**Table of crystals that contain oxygen with their effective electron mass and band gap**

Below you'll find effective electron mass and band gap for 8 crystals that contain oxygen. These are calculated values (PBE, run in GPAW 26.7.0). Structural relaxation was done separately, with PBEsol, before any of these values were calculated. The mean atomic mass isn't a calculated result. It follows directly from the formula.

```
crystal	structure	electron mass (mₑ)	mean atomic mass (u)	band gap (eV)
WTeO6	P2_1	0.6	50.9	0.492
GeCN2O	Cc	0.8	25.7	4.061
ZnCdMo2O8	P2	1.5	41.5	2.230
NaLiCdSiO4	Pmm2	0.3	29.3	0.333
LuScTaNbO8	P2	2.7	51.8	3.725
NbBiO4	Cmmm	0.5	61.0	1.340
Nb2Cd2O7	Fd-3m	0.3	47.5	2.080
WPbO5	I4mm	0.5	67.3	0.386
```

Going up in band gap, the effective electron mass mostly goes up as well: a larger band gap tends to come with a larger effective electron mass. Nb2Cd2O7 doesn't fit that tendency. Its band gap is larger than that of WTeO6 (2.080 eV against 0.492 eV), yet its effective electron mass is smaller (0.3 mₑ against 0.6 mₑ). As a rule, measured band gaps are larger than those calculated with PBE.